### Table of maximum zone-centre phonon frequency without LO shift, minimum direct gap and density for crystals that contain oxygen

This table gives the maximum zone-centre phonon frequency without LO shift, minimum direct gap and density of 8 crystals that contain oxygen, as obtained from PBEsol calculations carried out in the unnamed plane-wave code.

```
crystal       structure  max. phonon at Γ, no LO shift (cm⁻¹)  minimum direct gap (eV)  density (g/cm³)
Si2GeO6              C2                                  1091                     4.84              3.2
Si3SnO8            P3m1                                  1205                     3.22              2.3
SrCaO4             I422                                   875                     3.05              4.3
Y2ScAg3O6          C2/m                                   619                     2.49              5.8
SrZn2O3            Immm                                   580                     1.91              6.1
TiO2           P4_2/mnm                                   795                     1.87              4.3
La2YAlO6         P4/mmm                                   840                     1.71              6.2
CeSO       half-Heusler                                   324                     1.26              5.7
```

The minimum direct gap ranges from 1.26 eV for CeSO to 4.84 eV for Si2GeO6. Looking down the table, one sees that the maximum zone-centre phonon frequency without LO shift mostly follows the minimum direct gap: crystals with a larger minimum direct gap usually have a higher maximum zone-centre phonon frequency without LO shift. A comparison of Y2ScAg3O6 with La2YAlO6 runs against this tendency: Y2ScAg3O6 has a larger minimum direct gap (2.49 eV against 1.71 eV), and yet its maximum zone-centre phonon frequency without LO shift, 619 cm⁻¹, is lower than the 840 cm⁻¹ of La2YAlO6.